**Point defects in crystals that contain iodine: gap between filled and empty levels, defect formation energy and maximum shift of a host atom**

Calculations with r2SCAN+D3(BJ) in VASP 6.6.1 provided the gap between filled and empty levels, defect formation energy and maximum shift of a host atom of 9 point defects in crystals that contain iodine, which are summarized in the table below.

| crystal | crystal structure | defect | gap between filled and empty levels (eV) | defect formation energy (eV) | max. shift of a host atom (Å) |
|---|---|---|---|---|---|
| BiSI | Pnma | S interstitial, cell of 25 atoms | 1.509 | 1.3 | 0.7 |
| BiSeI | Pnma | Se interstitial, cell of 25 atoms | 1.256 | 1.5 | 0.8 |
| Mg3ICl5 | P31m | Mg-on-Cl antisite (site 1 of 2), cell of 27 atoms | 1.006 | 6.0 | 0.6 |
| BiI | C2/m | I vacancy (site 1 of 2), cell of 23 atoms | 0.273 | 1.3 | 0.3 |
| SbSI | Pnma | Sb-on-S antisite, cell of 24 atoms | 0.070 | 1.8 | 0.2 |
| SbSeI | Pnma | F interstitial, cell of 25 atoms | 0.000 | −1.7 | 0.5 |
| Cd2I3Cl | R-3m | Cd interstitial, cell of 25 atoms | 0.000 | 1.6 | 0.3 |
| BiTeI | P3m1 | I-on-Te antisite, cell of 27 atoms | 0.000 | 0.5 | 0.1 |
| ZrIN | R-3m | N vacancy, cell of 23 atoms | 0.000 | 3.5 | 0.1 |

There is a general tendency for the gap between filled and empty levels to be larger in crystals whose maximum shift of a host atom is larger. Not every pair follows the rule. For the F interstitial in SbSeI the maximum shift of a host atom is 0.5 Å and for the Sb-on-S antisite in SbSI it is 0.2 Å, yet the gap between filled and empty levels of the F interstitial in SbSeI (0.000 eV) is smaller than that of the Sb-on-S antisite in SbSI (0.070 eV). The mean gap between filled and empty levels is 0.215 eV for the crystals outside the group of 4 that contain bismuth, and 0.759 eV within that group. The defects are neutral, and their energies refer to atoms exchanged with the pure elements.